Minimum optical phonon frequency, density and maximum zone-centre phonon frequency without LO shift for a set of crystals that contain platinum

The minimum optical phonon frequency, density and maximum zone-centre phonon frequency without LO shift of 20 crystals that contain platinum are given in the table below. None of these values is measured: each was calculated with PBE+D3(BJ) in the unnamed code.

```
crystal    structure  min. optical phonon at Γ (cm⁻¹)  density (g/cm³)  max. phonon at Γ, no LO shift (cm⁻¹)
PtSn2          P-3m1                             98.6             10.6                                 164.0
PtP2           P-3m1                            192.2              9.8                                 317.6
HfPt3Te8        C2/m                            -49.8              9.5                                 173.1
HfPtTe4         P2/m                            -80.0              9.0                                 169.8
HfPt2Se6        C2/m                            -48.0              8.8                                 230.1
HfPtSe4         P2/m                            -85.2              8.5                                 223.5
HfPtSe2S2       P2/m                            -89.2              7.7                                 318.1
ZrPtSe4         P2/m                           -115.6              7.5                                 241.1
PtPbS4         P-3m1                             31.4              7.3                                 308.7
HfPt2S6         C2/m                            -31.3              7.3                                 343.2
HfPtS4          P2/m                            -83.3              7.0                                 344.2
PtSnSe2S2         Pm                             91.3              7.0                                 306.9
PtSnSe2S2       P2/m                             93.2              6.9                                 300.6
Pt2SnS6        P-3m1                             30.4              6.7                                 352.4
PtSnSeS3        P3m1                             27.1              6.4                                 328.5
PtSnS4          P2/m                            100.7              6.1                                 331.9
VPtS4           P2/m                           -124.1              6.0                                 335.6
ZrPtS4          P2/m                           -119.7              5.8                                 340.7
TiPtS4         P-3m1                             46.4              5.6                                 361.4
TiPtS4          P2/m                           -202.8              5.6                                 340.6
```

Along TiPtS4 (P2/m) 5.6 g/cm³, ZrPtS4 5.8 g/cm³, HfPtS4 7.0 g/cm³ the density grows with each step down the group. There is a general tendency for the density to be lower where the maximum zone-centre phonon frequency without LO shift is higher.

HfPt2S6 goes against this. Its maximum zone-centre phonon frequency without LO shift is higher than that of PtSnSeS3 (343.2 cm⁻¹ against 328.5 cm⁻¹), yet its density is higher (7.3 g/cm³ against 6.4 g/cm³). With nearly equal maximum zone-centre phonon frequency without LO shift, 317.6 cm⁻¹ for PtP2 and 318.1 cm⁻¹ for HfPtSe2S2, the two crystals still have a clearly different density, 9.8 g/cm³ and 7.7 g/cm³.

In the table above, a negative phonon frequency is used to denote an imaginary frequency, which indicates that the structure is not stable in this form.